Listed below are 11 crystals that contain oxygen with their effective electron mass and minimum direct gap, all calculated with PBE+U in SIESTA. Before the calculations, each structure was relaxed with PBE.

```
crystal	structure	electron mass (mₑ)	minimum direct gap (eV)
HfMnO3	R-3	0.43	3.89
Zr2TiSiO8	I-4	2.83	3.68
TiZn2GeO6	R3	0.44	3.08
ZrTiPb2O6	Amm2	0.33	2.28
MgTiO3	cubic perovskite	0.31	2.26
HfSnPb2O6	Pmm2	0.42	2.04
V2Cu2O7	C2/m	2.22	1.88
Zn2GeSnO6	R3	0.19	1.79
ZrGeO4	Pmn2_1	0.37	1.59
SrSn2PbO6	P4/mmm	0.19	1.58
HfGeSn2O8	Imm2	0.24	1.26
```

Values of minimum direct gap range from 1.26 eV for HfGeSn2O8 up to 3.89 eV for HfMnO3. Sorting by effective electron mass shows a tendency: the larger the effective electron mass, the larger the minimum direct gap, with some departures.

For V2Cu2O7 (effective electron mass 2.22 mₑ, minimum direct gap 1.88 eV) and ZrTiPb2O6 (effective electron mass 0.33 mₑ, minimum direct gap 2.28 eV), the tendency fails: the larger effective electron mass belongs to V2Cu2O7, yet its minimum direct gap is smaller. Mean minimum direct gap: 1.67 eV for the 4 crystals that contain tin, 2.67 eV for the others.